Computed values of minimum direct gaps for crystals that contain oxygen

Calculations with PBEsol in FLEUR were carried out for 13 crystals that contain oxygen, and the resulting minimum direct gaps are tabulated below. The calculations were performed on structures previously relaxed with HSE06. The mean atomic mass is not a result of the calculations but follows directly from the chemical formula.

| crystal | minimum direct gap (eV) | mean atomic mass (u) |
|---|---|---|
| BaSrO2 (P-3m1) | 2.764 | 64.2 |
| YMgNO (P4/mmm) | 0.987 | 35.8 |
| ZrO2 (P2_1/c) | 3.692 | 41.1 |
| TiO2 (I4_1/amd) | 2.451 | 26.6 |
| SrSiO3 (cubic perovskite) | 3.676 | 32.7 |
| LiGaO2 (R-3m) | 2.938 | 27.2 |
| GaCuO2 (R-3m) | 1.656 | 41.3 |
| InAgO2 (P6_3/mmc) | 0.974 | 63.7 |
| VCuO3 (R-3) | 0.894 | 32.5 |
| LaAlO3 (R-3c) | 3.946 | 42.8 |
| HfZn2SiO6 (R3) | 3.404 | 43.3 |
| BaNbNO2 (P4mm) | 1.764 | 55.2 |
| MgO2 (Pa-3) | 4.268 | 18.8 |

The largest minimum direct gap in the table is found for MgO2, at 4.268 eV, and the smallest minimum direct gap for VCuO3, at 0.894 eV. For the crystals listed here, the mean atomic mass cannot be predicted from the minimum direct gap in any clear way.